Calculated maximum gap near the Fermi level and substitution energy of point defects in crystals that contain tellurium

For 9 point defects in crystals that contain tellurium, the table gives the maximum gap near the Fermi level and substitution energy as we calculate them with rev-vdW-DF2, using VASP.

| crystal | crystal structure | defect | max. gap near the Fermi level (eV) | substitution energy (eV) |
|---|---|---|---|---|
| Ge2As2Te5 | P-3m1 | Ga-doped, cell of 36 atoms | 0.2 | -0.24 |
| GeSb2Te4 | R3m | Au-doped, cell of 28 atoms | 0.2 | 0.49 |
| GeSb4Te7 | P-3m1 | Ti-doped, cell of 36 atoms | 0.2 | -0.93 |
| Ge2Sb2Te5 | P-3m1 | As-doped, cell of 36 atoms | 0.3 | 0.64 |
| ScGe2SbTe5 | P3m1 | Hf-doped, cell of 36 atoms | 0.4 | 1.42 |
| Mo4Te7Se | P3m1 | W-doped, cell of 36 atoms | 0.5 | 0.60 |
| MoTeSe | P6_3mc | Sb-doped, cell of 24 atoms | 0.6 | 1.07 |
| Sc2Ge2Te5 | P-3m1 | Br-doped, cell of 36 atoms | 0.7 | 0.27 |
| WMoTe2Se2 | P3m1 | S-doped, cell of 24 atoms | 0.7 | -0.44 |

Sorting by substitution energy leaves the maximum gap near the Fermi level without a clear pattern. The substitution energy ranges from -0.93 eV for Ti-doped GeSb4Te7 to 1.42 eV for Hf-doped ScGe2SbTe5. Defect energies refer to neutral defects, with atoms exchanged with the pure elements.